Crystals of space group Pmm2 that contain carbon compared by bulk modulus, Young's modulus and lattice parameter a

Listed here are 6 crystals of space group Pmm2 that contain carbon together with their bulk modulus, Young's modulus and lattice parameter a, each obtained from a SevenNet-0 calculation in SevenNet 0.13.0.

| crystal | bulk modulus (GPa) | Young's modulus (GPa) | a (Å) |
|---|---|---|---|
| VW2MoC4 | 351 | 347 | 2.909 |
| WMo3C4 | 361 | 364 | 2.830 |
| TaW2MoC4 | 353 | 340 | 2.973 |
| TaNbCN | 283 | 326 | 2.878 |
| ZrSi4Ge4SnC2 | 88 | 70 | 3.391 |
| RuW2MoC4 | 263 | 223 | 2.932 |

At 3.391 Å, the lattice parameter a of ZrSi4Ge4SnC2 is the largest listed, whereas that of WMo3C4, at 2.830 Å, is the smallest. On the whole, the Young's modulus runs against the lattice parameter a. Where the lattice parameter a is larger, the Young's modulus is usually lower. Compare VW2MoC4 with TaNbCN. The former has the larger lattice parameter a, 2.909 Å against 2.878 Å, but its Young's modulus is higher, 347 GPa against 326 GPa.